Table of maximum gap near the Fermi level and maximum atomic spin moment for point defects in crystals that contain oxygen

Listed below are 10 point defects in crystals that contain oxygen with their maximum gap near the Fermi level and maximum atomic spin moment. All values were calculated with RPBE in SIESTA 5.4.2. The calculations were done on structures that had previously been relaxed with PBEsol.

```
crystal     crystal structure                                     defect  max. gap near the Fermi level (eV)  max. spin moment of an atom (μB)
MgCdO2                  P-4m2                 Cu-doped, cell of 32 atoms                               0.446                               0.6
La2TiBiO6                  R3                 Zr-doped, cell of 40 atoms                               1.503                               0.5
NaV3O8                 P2_1/m  O vacancy (site 6 of 8), cell of 47 atoms                               1.597                               0.9
CsRbO2                   Imm2               Rb vacancy, cell of 31 atoms                               2.188                               0.1
ZrO2                 P4_2/nmc                  N-doped, cell of 24 atoms                               2.612                               0.5
HfSiO4                   Cmmm               Si vacancy, cell of 23 atoms                               2.637                               0.6
Zn2AlGa3O8               R-3m               Zn vacancy, cell of 27 atoms                               2.926                               0.5
YTaO4                    P2_1                                    6.25% F                               3.241                               0.2
LaYNb2O8                   C2          Li interstitial, cell of 25 atoms                               3.277                               0.3
Ca3SiO5                   R3m                  N-doped, cell of 27 atoms                               3.824                               0.6
```

The maximum atomic spin moment ranges from 0.1 μB for the Rb vacancy in CsRbO2 to 0.9 μB for the O vacancy in NaV3O8. In this table, the maximum gap near the Fermi level does not follow the maximum atomic spin moment in any clear way.